For this exercise we calculated the volume per atom, phonon-limited electron mobility at 300 K and band gap of 7 crystals that contain magnesium with r2SCAN, using VASP 6.6.1, and collected the results in the table. The mobility also draws on other calculations: HSE06 bands from VASP, and GGA electron–phonon couplings from Quantum ESPRESSO.

| crystal | structure | volume per atom (Å³) | electron mobility at 300 K (cm²/(V s)) | band gap (eV) |
|---|---|---|---|---|
| BaMg2Sb2 | I4/mmm | 31.0 | 92 | 0.7 |
| LiMgP | half-Heusler | 17.9 | 271 | 1.9 |
| MgO | P4_2/mnm | 12.3 | 291 | 4.2 |
| MgTe | wurtzite | 33.7 | 425 | 3.2 |
| LiMgAs | half-Heusler | 19.5 | 233 | 1.8 |
| MgZn3O4 | Cmmm | 9.7 | 306 | 2.0 |
| MgCdTe2 | P-4m2 | 34.5 | 550 | 2.0 |

The phonon-limited electron mobility at 300 K is highest for MgCdTe2, at 550 cm²/(V s), and lowest for BaMg2Sb2, at 92 cm²/(V s). Compare the phonon-limited electron mobility at 300 K with the band gap: where one is higher, the other is usually larger too. Compare MgCdTe2 with MgO. Although MgCdTe2 has the higher phonon-limited electron mobility at 300 K of the two (550 cm²/(V s) against 291 cm²/(V s)), its band gap of 2.0 eV is smaller than the 4.2 eV of MgO.